### Crystals of space group I4_1/amd and their calculated density, mean nearest-neighbour distance and formation energy

Using VASP with PBEsol, we computed the density, mean nearest-neighbour distance and formation energy of 14 crystals of space group I4_1/amd, and the table reports the results.

```
crystal	density (g/cm³)	mean nearest-neighbour distance (Å)	formation energy (eV/atom)
NaLaS2	3.789	2.854	-1.8567
LiYO2	4.233	2.223	-3.0175
CaFe2O4	4.352	2.015	-1.7164
InPO4	5.244	1.662	-2.0755
CoRuSi4	5.533	2.326	-0.4441
DyVO4	5.814	1.808	-3.0316
Sb2Se	6.385	2.847	-0.0898
YInN2	7.121	2.302	-0.8655
Sn2N	7.723	2.280	0.3456
AgBiSe2	8.227	2.834	-0.2092
TlAgSe2	8.629	2.724	-0.1290
Bi2Se	8.781	2.938	-0.1335
Al2Ir	8.830	2.584	-0.5627
NbIn	9.033	2.917	0.0784
```

Among these crystals, Sn2N has the highest formation energy, 0.3456 eV/atom, and DyVO4 the lowest, -3.0316 eV/atom. A higher density is mostly accompanied by a higher formation energy in this set, though not in every case. An example that departs from the trend is Al2Ir. Its density of 8.830 g/cm³ lies above the 6.385 g/cm³ of Sb2Se, yet its formation energy is lower: -0.5627 eV/atom against -0.0898 eV/atom. Averaged over the 4 crystals that contain oxygen, the formation energy is -2.4602 eV/atom. For the remaining crystals, the average is -0.3866 eV/atom.